**Calculated longitudinal speed of sound, Young's modulus, effective electron mass and Debye temperature of crystals that contain sulfur**

The 14 crystals that contain sulfur in the following table are characterised by their longitudinal speed of sound, Young's modulus, effective electron mass and Debye temperature, each value being the result of a calculation with PBEsol in GPAW.

```
crystal     structure  longitudinal speed of sound (km/s)  Young's modulus (GPa)  electron mass (mₑ)  elastic Debye temperature (K)
Rb2KNaS6           Cm                                 3.4                   24.2                0.60                         208.48
SnPbTeS           R3m                                 3.6                   75.4                0.54                         222.12
Li2VCuS4        P-42m                                 3.6                   22.3                2.02                         225.48
Ge3Te2S            Cm                                 3.9                   77.0                0.18                         265.37
Cd6SeS5          P31m                                 4.1                   47.0                0.11                         211.92
Li2Ga2TeS3         C2                                 4.3                   48.0                0.31                         270.05
ZnInCdCuS4        I-4                                 4.8                   68.9                0.09                         281.04
Ga2Cu2TeS3         C2                                 4.9                   86.4                0.09                         312.99
MgZn2SeS2        P3m1                                 5.1                   65.1                0.16                         302.42
GaInS3            R32                                 5.3                   78.3                0.07                         306.93
AlCdPS            R3m                                 5.5                   81.1                0.17                         338.05
ZnBeGaCuS4        I-4                                 6.0                  107.6                0.22                         413.32
AlGaS3           C2/m                                 6.0                   88.0                0.60                         394.44
CaS         rock salt                                 6.6                  102.5                0.40                         462.80
```

In this table the longitudinal speed of sound does not follow the effective electron mass in any evident manner. Among these crystals the effective electron mass is largest for Li2VCuS4, at 2.02 mₑ, and smallest for GaInS3, at 0.07 mₑ.

It should be kept in mind that such calculations say nothing about whether every one of these crystals can be made. Some exist only on paper.